Crystals that contain nitrogen and their Poisson's ratio and longitudinal speed of sound

Below are 8 crystals that contain nitrogen. Their Poisson's ratio and longitudinal speed of sound were calculated with PBE. The program was VASP.

```
crystal	structure	Poisson's ratio	longitudinal speed of sound (km/s)
ScAl2InN4	R-3m	0.2337	8.483
Ga6P5N	P31m	0.2357	6.095
YAlGaN3	Cm	0.3116	7.116
TiMoN2	P6_3/mmc	0.2242	8.977
ZrWN	P3m1	0.2835	5.838
ScInN2	Pmmn	0.2539	7.062
B6As2PN3	P31m	0.2170	9.401
GaIn3N4	P-43m	0.2993	5.698
```

- Crystals with a higher Poisson's ratio mostly have a lower longitudinal speed of sound.
- The tendency does not hold for YAlGaN3 and Ga6P5N. The Poisson's ratio of YAlGaN3 is 0.3116, that of Ga6P5N is 0.2357. The longitudinal speed of sound of YAlGaN3 is 7.116 km/s, that of Ga6P5N is 6.095 km/s, so it is higher for YAlGaN3.
- The Poisson's ratio ranges from 0.2170 for B6As2PN3 to 0.3116 for YAlGaN3.